## Calculated mean nearest-neighbour distance and formation energy of crystals of three elements

Consider the 16 crystals of three elements in the table below, whose mean nearest-neighbour distance and formation energy have been obtained from MACE-MPA-0 calculations run in MACE.

| crystal | mean nearest-neighbour distance (Å) | formation energy (eV/atom) |
|---|---|---|
| ZnPdO2 (R-3m) | 1.99 | -0.845 |
| ZrHfB2 (P4/mmm) | 2.44 | -0.408 |
| Ga3SbAs2 (P2/m) | 2.69 | -0.014 |
| MgTiO3 (R3m) | 1.88 | -2.791 |
| Zr2SiPb (Pmn2_1) | 2.75 | -0.385 |
| Cu2PtRh (I-4m2) | 2.66 | -0.023 |
| ZrTiO4 (P2_1/c) | 1.99 | -3.305 |
| BiSbTe3 (Immm) | 3.11 | -0.082 |
| NaCu7O4 (C2/m) | 1.88 | -0.615 |
| Na5AuSb2 (R-3m) | 3.01 | -0.449 |
| Li2CuO2 (Immm) | 1.97 | -1.485 |
| CsInO2 (P6_3/mmc) | 2.48 | -1.532 |
| TiMoSi (half-Heusler) | 2.56 | 0.268 |
| Ba2PbO4 (Pbam) | 2.37 | -2.065 |
| Mg2Cd3O5 (I-4m2) | 2.11 | -1.764 |
| CoNiSn8 (C222) | 2.70 | -0.081 |

As a rule, though not without exceptions, a higher formation energy goes together with a larger mean nearest-neighbour distance in this table. A case that runs against it is NaCu7O4, whose formation energy of -0.615 eV/atom exceeds the -2.065 eV/atom of Ba2PbO4, while its mean nearest-neighbour distance of 1.88 Å is smaller than the value for Ba2PbO4, 2.37 Å. Once more the tendency fails for TiMoSi and Na5AuSb2. Of the two, TiMoSi shows the higher formation energy, 0.268 eV/atom against -0.449 eV/atom, but TiMoSi's mean nearest-neighbour distance of 2.56 Å is smaller than the value of 3.01 Å obtained for Na5AuSb2.